The table lists 6 crystals of space group P2_1/m that contain sulfur. For each, the band gap, minimum optical phonon frequency and mean nearest-neighbour distance come from PBEsol calculations run in VASP 6.6.1.

```json
[
  {"crystal": "Sb2TeSeS", "band gap (eV)": 0.000, "min. optical phonon at Γ (cm⁻¹)": 49.1, "mean nearest-neighbour distance (Å)": 2.75},
  {"crystal": "HfSnS4", "band gap (eV)": 0.174, "min. optical phonon at Γ (cm⁻¹)": 33.8, "mean nearest-neighbour distance (Å)": 2.56},
  {"crystal": "HfTiS4", "band gap (eV)": 0.480, "min. optical phonon at Γ (cm⁻¹)": 53.7, "mean nearest-neighbour distance (Å)": 2.47},
  {"crystal": "Mn2SO", "band gap (eV)": 0.000, "min. optical phonon at Γ (cm⁻¹)": 63.8, "mean nearest-neighbour distance (Å)": 2.16},
  {"crystal": "BaSO3", "band gap (eV)": 4.284, "min. optical phonon at Γ (cm⁻¹)": 76.7, "mean nearest-neighbour distance (Å)": 1.78},
  {"crystal": "SrSO3", "band gap (eV)": 4.333, "min. optical phonon at Γ (cm⁻¹)": 96.2, "mean nearest-neighbour distance (Å)": 1.75}
]
```

For the 3 crystals that contain oxygen, the band gap averages 2.872 eV. The remaining crystals average 0.218 eV. The band gap and the mean nearest-neighbour distance mostly run opposite: where the band gap is larger, the mean nearest-neighbour distance tends to be smaller. Compare HfSnS4 with Mn2SO: band gap 0.174 eV against 0.000 eV, mean nearest-neighbour distance 2.56 Å against 2.16 Å. The band gap of HfSnS4 is larger, and still its mean nearest-neighbour distance is larger.